Computed shear modulus and maximum zone-centre phonon frequency without LO shift for a set of crystals of space group Imma

Calculations with PET-OMat-S in UPET 0.3.1 gave the shear modulus and maximum zone-centre phonon frequency without LO shift of 15 crystals of space group Imma, which the table reports. The column of mean atomic mass is derived from the formula alone.

```json
[
  {"crystal": "ZnInPt", "shear modulus (GPa)": 29.56, "mean atomic mass (u)": 125.1, "max. phonon at Γ, no LO shift (cm⁻¹)": 253.8},
  {"crystal": "ScFeRh", "shear modulus (GPa)": 55.68, "mean atomic mass (u)": 67.9, "max. phonon at Γ, no LO shift (cm⁻¹)": 314.5},
  {"crystal": "CeFeRu", "shear modulus (GPa)": 20.26, "mean atomic mass (u)": 99.0, "max. phonon at Γ, no LO shift (cm⁻¹)": 264.4},
  {"crystal": "FePdB2", "shear modulus (GPa)": 88.51, "mean atomic mass (u)": 46.0, "max. phonon at Γ, no LO shift (cm⁻¹)": 729.9},
  {"crystal": "TiSnSe4", "shear modulus (GPa)": 18.35, "mean atomic mass (u)": 80.4, "max. phonon at Γ, no LO shift (cm⁻¹)": 265.1},
  {"crystal": "GeSeS", "shear modulus (GPa)": 23.49, "mean atomic mass (u)": 61.2, "max. phonon at Γ, no LO shift (cm⁻¹)": 320.0},
  {"crystal": "LiCo2O4", "shear modulus (GPa)": 56.87, "mean atomic mass (u)": 27.0, "max. phonon at Γ, no LO shift (cm⁻¹)": 559.6},
  {"crystal": "FeCoB2", "shear modulus (GPa)": 140.69, "mean atomic mass (u)": 34.1, "max. phonon at Γ, no LO shift (cm⁻¹)": 736.4},
  {"crystal": "TiZnNiO4", "shear modulus (GPa)": 71.23, "mean atomic mass (u)": 33.7, "max. phonon at Γ, no LO shift (cm⁻¹)": 669.5},
  {"crystal": "LuCoRh", "shear modulus (GPa)": 46.87, "mean atomic mass (u)": 112.3, "max. phonon at Γ, no LO shift (cm⁻¹)": 268.1},
  {"crystal": "SiGePb", "shear modulus (GPa)": 16.26, "mean atomic mass (u)": 102.6, "max. phonon at Γ, no LO shift (cm⁻¹)": 362.9},
  {"crystal": "AlPtPb", "shear modulus (GPa)": 19.91, "mean atomic mass (u)": 143.1, "max. phonon at Γ, no LO shift (cm⁻¹)": 236.7},
  {"crystal": "LaMnCo", "shear modulus (GPa)": 20.28, "mean atomic mass (u)": 84.3, "max. phonon at Γ, no LO shift (cm⁻¹)": 188.0},
  {"crystal": "CeCrRu", "shear modulus (GPa)": 18.77, "mean atomic mass (u)": 97.7, "max. phonon at Γ, no LO shift (cm⁻¹)": 234.4},
  {"crystal": "AlCuPt", "shear modulus (GPa)": 52.14, "mean atomic mass (u)": 95.2, "max. phonon at Γ, no LO shift (cm⁻¹)": 381.4}
]
```

Ordering the crystals by maximum zone-centre phonon frequency without LO shift shows that the shear modulus is generally higher where the maximum zone-centre phonon frequency without LO shift is higher. SiGePb and ZnInPt depart from this tendency. The maximum zone-centre phonon frequency without LO shift of SiGePb is higher (362.9 cm⁻¹ against 253.8 cm⁻¹), but its shear modulus is lower (16.26 GPa against 29.56 GPa). The comparison of TiSnSe4 with LaMnCo gives a further exception. Although the maximum zone-centre phonon frequency without LO shift of TiSnSe4 is higher (265.1 cm⁻¹ against 188.0 cm⁻¹), its shear modulus is lower than that of LaMnCo (18.35 GPa against 20.28 GPa). For FePdB2 and FeCoB2, the maximum zone-centre phonon frequency without LO shift nearly coincides (729.9 cm⁻¹, 736.4 cm⁻¹), while the shear modulus separates them (88.51 GPa, 140.69 GPa).